**Table of Poisson's ratio and lattice parameter c: crystals of space group Pmmm that contain oxygen**

This memo covers 11 crystals of space group Pmmm that contain oxygen. Their Poisson's ratio and lattice parameter c were calculated with LAMMPS using rigid-ion Morse, and the results are tabulated below.

\begin{tabular}{lrr}
\hline
crystal & Poisson's ratio & c (Å) \\
\hline
BaSrZrSnO6 & 0.26 & 5.841 \\
BaSrTiSnO6 & 0.26 & 5.694 \\
GeSnO4 & 0.27 & 6.552 \\
SiGe2SnO8 & 0.28 & 6.328 \\
Si2GeSnO8 & 0.29 & 6.364 \\
SiGeSn2O8 & 0.30 & 6.542 \\
Ti2SiSnO8 & 0.30 & 6.462 \\
Si3SnO8 & 0.30 & 6.291 \\
ZrGeO4 & 0.30 & 6.733 \\
ZrSiGeSnO8 & 0.31 & 6.649 \\
Zr3GeO8 & 0.32 & 6.801 \\
\hline
\end{tabular}

On the whole, crystals with a higher Poisson's ratio also have a larger lattice parameter c. Si3SnO8 and GeSnO4 are an exception: the Poisson's ratio of Si3SnO8 is higher (0.30 against 0.27), but its lattice parameter c of 6.291 Å is smaller than that of GeSnO4 (6.552 Å).